### Calculated estimated Vickers hardness and formation energy of crystals of space group Cm

The table below lists the estimated Vickers hardness and formation energy of 10 crystals of space group Cm. All values were calculated with PET-OMAD-S in UPET.

| crystal | estimated Vickers hardness (GPa) | formation energy (eV/atom) |
|---|---|---|
| GaIn4As5 | 3.92 | -0.212 |
| B4AsP3 | 19.07 | -0.311 |
| Ge11C | 6.41 | 0.194 |
| GaIn3AsN3 | 5.78 | 0.051 |
| Al5SbAs3P | 5.30 | -0.378 |
| Al5AsP4 | 6.22 | -0.539 |
| GaIn4BP6 | 5.60 | -0.107 |
| AlIn3SbAsP2 | 3.95 | -0.185 |
| AlIn4As3P2 | 4.29 | -0.247 |
| Al2AsP | 5.84 | -0.498 |

The formation energy ranges from -0.539 eV/atom for Al5AsP4 to 0.194 eV/atom for Ge11C. There is no clear connection here between the formation energy and the estimated Vickers hardness.